Maximum zone-centre phonon frequency without LO shift and Poisson's ratio of crystals of space group I4mm

For 14 crystals of space group I4mm, maximum zone-centre phonon frequency without LO shift and Poisson's ratio were calculated with PET-MAD-S 1.6 in UPET and are tabulated below.

| crystal | max. phonon at Γ, no LO shift (cm⁻¹) | Poisson's ratio |
|---|---|---|
| BaIn2AgIr | 161.6 | 0.34 |
| Ta2W2Mo | 213.0 | 0.32 |
| SrZnSi3 | 347.7 | 0.31 |
| BaCu2AsP | 272.0 | 0.30 |
| SrPd2AsP | 268.6 | 0.30 |
| V3W2MoSi3 | 378.3 | 0.29 |
| HfTiNbN3 | 584.3 | 0.27 |
| SnP | 270.8 | 0.26 |
| Zr3Hf3TiN7 | 593.8 | 0.25 |
| Zr4Hf3C2N5 | 559.4 | 0.23 |
| AlWBi | 306.0 | 0.23 |
| Mg5TeSe2S2 | 356.6 | 0.22 |
| Hf2TiC2N | 693.2 | 0.19 |
| NbW2Si5Ge | 430.2 | 0.17 |

Crystals with a higher maximum zone-centre phonon frequency without LO shift mostly have a lower Poisson's ratio. Counter to this, the Poisson's ratio of HfTiNbN3 (0.27) is higher than that of Mg5TeSe2S2 (0.22), although HfTiNbN3 has the higher maximum zone-centre phonon frequency without LO shift (584.3 cm⁻¹ against 356.6 cm⁻¹). The Poisson's ratio ranges from 0.17 for NbW2Si5Ge to 0.34 for BaIn2AgIr.